Exercise: maximum zone-centre phonon frequency without LO shift, formation energy and Fermi velocity of crystals of three elements

Below are 11 crystals of three elements. Their maximum zone-centre phonon frequency without LO shift, formation energy and Fermi velocity were computed at the AM05 level with SIESTA 5.4.2. One column is not a calculated result. The mean atomic mass follows from the formula of each crystal.

| crystal | structure | max. phonon at Γ, no LO shift (cm⁻¹) | formation energy (eV/atom) | mean atomic mass (u) | mean Fermi velocity (×10⁵ m/s) |
|---|---|---|---|---|---|
| CdCuS2 | P3m1 | 316.9 | −0.25 | 60 | 3.5 |
| TaAlCo2 | P4/mmm | 357.5 | −0.42 | 81 | 3.7 |
| CuPbO2 | P4/mmm | 490.7 | −0.79 | 76 | 4.3 |
| NiCu2Ag | P4/mmm | 259.2 | 0.17 | 73 | 4.8 |
| VMoH | Cm | 1574.7 | −0.16 | 49 | 5.5 |
| TaMoC2 | P4/mmm | 615.2 | −0.31 | 75 | 7.1 |
| YCdAu2 | Heusler | 170.4 | −0.69 | 149 | 7.3 |
| YInAu2 | Heusler | 157.4 | −0.74 | 149 | 8.4 |
| YTlAu2 | Heusler | 141.8 | −0.57 | 172 | 8.9 |
| InCu2Sb | P-6m2 | 244.8 | 0.07 | 91 | 10.3 |
| Al2NiAg | Heusler | 291.7 | −0.28 | 55 | 10.8 |

Look at the column for the maximum zone-centre phonon frequency without LO shift. Its largest entry, 1574.7 cm⁻¹, is that of VMoH. Its smallest entry, 141.8 cm⁻¹, is that of YTlAu2. Compare any two crystals in the table. In most cases, the one with the higher mean atomic mass has the lower maximum zone-centre phonon frequency without LO shift. TaAlCo2 and NiCu2Ag run against this tendency. Although TaAlCo2 has the higher mean atomic mass (81 u, compared with 73 u for NiCu2Ag), its maximum zone-centre phonon frequency without LO shift of 357.5 cm⁻¹ is higher than the 259.2 cm⁻¹ of NiCu2Ag. Some crystals here contain yttrium, namely 3 of them. Their maximum zone-centre phonon frequency without LO shift averages 156.5 cm⁻¹. The rest average 518.8 cm⁻¹.